Computed formation energy, density and mean nearest-neighbour distance across crystals that contain gallium

The table below lists the formation energy, density and mean nearest-neighbour distance of 12 crystals that contain gallium, all calculated with r2SCAN+rVV10+SOC in the unnamed plane-wave code.

\begin{tabular}{lrrrr}
\hline
crystal & structure & formation energy (eV/atom) & density (g/cm³) & mean nearest-neighbour distance (Å) \\
\hline
La2GaIn & P4/mmm & -0.637 & 6.8 & 3.299 \\
Ga3InS4 & P3m1 & -0.787 & 4.1 & 2.380 \\
Ga2Cu2TeS3 & C2 & -0.615 & 5.0 & 2.326 \\
LiMg2GaS4 & I-42m & -1.467 & 2.5 & 2.342 \\
GaInAg2 & P4/mmm & 0.046 & 9.0 & 2.938 \\
YSc2Ga2N5 & Imm2 & -1.288 & 5.7 & 2.174 \\
GaCuS2 & I-42d & -0.771 & 4.5 & 2.284 \\
Ga2Cu2Te3S & C2 & -0.397 & 5.8 & 2.400 \\
GaCuTe2 & I-42d & -0.311 & 6.0 & 2.576 \\
GaCuTeS & Cc & -0.503 & 5.5 & 2.361 \\
KMg2GaS4 & I-42m & -1.422 & 2.6 & 2.415 \\
Ga3InTe4 & P3m1 & -0.397 & 5.5 & 2.615 \\
\hline
\end{tabular}

By and large, the higher the formation energy, the higher the density. The tendency has exceptions, among them Ga3InTe4 and La2GaIn. Although the formation energy of Ga3InTe4 is higher, at -0.397 eV/atom against -0.637 eV/atom, its density is lower: 5.5 g/cm³ against 6.8 g/cm³. Also at odds with the tendency are Ga2Cu2TeS3 and YSc2Ga2N5. Of the two, Ga2Cu2TeS3 has the higher formation energy, at -0.615 eV/atom against -1.288 eV/atom for YSc2Ga2N5, and yet its density of 5.0 g/cm³ is lower than the 5.7 g/cm³ of YSc2Ga2N5. GaInAg2 tops the list for formation energy with 0.046 eV/atom, while LiMg2GaS4 comes last with -1.467 eV/atom. Among the 5 crystals that contain tellurium, the mean formation energy is -0.445 eV/atom. For all the others it is -0.904 eV/atom.